**Results for crystals that contain tantalum: minimum optical phonon frequency, Young's modulus and elastic constant C11**

The minimum optical phonon frequency, Young's modulus and elastic constant C11 of 17 crystals that contain tantalum were computed at the MACE-MPA-0 level with MACE 0.3.16. The table below gives the results.

| crystal | min. optical phonon at Γ (cm⁻¹) | Young's modulus (GPa) | C11 (GPa) |
|---|---|---|---|
| Sr2ScTaO6 (P4/mmm) | -87.78 | 222.0 | 318.4 |
| Mg2TaPt3 (P4/mmm) | 58.20 | 185.2 | 247.6 |
| ZrTaNb2N4 (P3m1) | 101.95 | 435.3 | 573.2 |
| TaNb3P3C (R3m) | 46.64 | 170.2 | 305.0 |
| Zr3Ta3Al2C4 (P3m1) | 44.61 | 283.9 | 354.8 |
| TaMoC2 (P4/mmm) | 62.11 | 476.7 | 626.2 |
| HfTa4NbC2N4 (P3m1) | 43.83 | 319.1 | 546.7 |
| Li2TaOsS6 (R3) | 51.90 | 44.4 | 81.5 |
| Ta2Co9W (R3m) | 85.45 | 295.9 | 414.8 |
| TaNbMnCr3 (R3m) | 126.00 | 176.3 | 315.9 |
| HfTaNbN3 (I4mm) | 81.76 | 303.2 | 506.8 |
| Ta2Al3Pt (R-3m) | 58.82 | 259.0 | 344.1 |
| Ba2TiTaO6 (Fm-3m) | 117.03 | 219.2 | 261.1 |
| Ta3Ru3SiGe2 (P-6) | 37.59 | 187.7 | 319.7 |
| TaNbCrC3 (P3m1) | 97.59 | 423.7 | 523.3 |
| HfTaSi2 (R-3m) | 98.40 | 171.6 | 206.1 |
| TiTaGe (P-62m) | 93.06 | 250.2 | 314.9 |

Crystals with a higher elastic constant C11 mostly had a higher Young's modulus as well. Against this, TaNbMnCr3 had a higher elastic constant C11 than Ba2TiTaO6 (315.9 GPa and 261.1 GPa), while its Young's modulus was lower (176.3 GPa and 219.2 GPa).

The mean elastic constant C11 was 542.2 GPa for the 3 crystals that contain nitrogen and 331.0 GPa for all other entries. The highest elastic constant C11 in the table belonged to TaMoC2 (626.2 GPa), the lowest to Li2TaOsS6 (81.5 GPa).

Negative entries in the phonon table stood for imaginary frequencies, which indicated that the structure was not stable in this form.